The table below gives the density, mean nearest-neighbour distance and density of states near the Fermi level of 10 crystals that contain iridium, which I calculated with AM05 in VASP. The mean atomic mass is not a calculated result but follows directly from the formula.

```
crystal,density (g/cm³),mean nearest-neighbour distance (Å),mean atomic mass (u),DOS within 0.2 eV of the Fermi level (states/eV per atom)
PdIrO2 (R-3m),11.062,2.00,82.7,0.289
Al4Ni3Cu2Ir (P3m1),7.408,2.39,60.3,0.511
Mn2CoIrGe2 (P-6m2),10.885,2.43,84.4,0.721
ScIrSi3 (I4mm),6.683,2.43,64.3,0.316
Al2Ir (P-62m),9.499,2.57,82.1,0.243
VIrRuGe (P4mm),12.828,2.58,104.2,0.840
LaIr3Ge2 (P6/mmm),13.695,2.63,143.5,0.344
FeIr2Sn3 (Cmmm),11.768,2.67,132.7,0.909
TaNbIrRu5 (Pmm2),14.137,2.72,121.4,1.024
ZrAgIr4 (F-43m),16.595,2.72,161.3,1.106
```

ZrAgIr4 has the highest density of states near the Fermi level in the table, at 1.106 states/eV per atom, and Al2Ir the lowest, at 0.243 states/eV per atom. I see a general tendency for mean nearest-neighbour distance and density of states near the Fermi level to increase together.

The tendency does not hold for Al2Ir and Al4Ni3Cu2Ir. Although Al2Ir has the larger mean nearest-neighbour distance, 2.57 Å compared with 2.39 Å, its density of states near the Fermi level of 0.243 states/eV per atom is lower than the 0.511 states/eV per atom of Al4Ni3Cu2Ir. Although the mean nearest-neighbour distance of Al2Ir (2.57 Å) is close to that of VIrRuGe (2.58 Å), their values of density of states near the Fermi level, 0.243 states/eV per atom and 0.840 states/eV per atom, are well separated.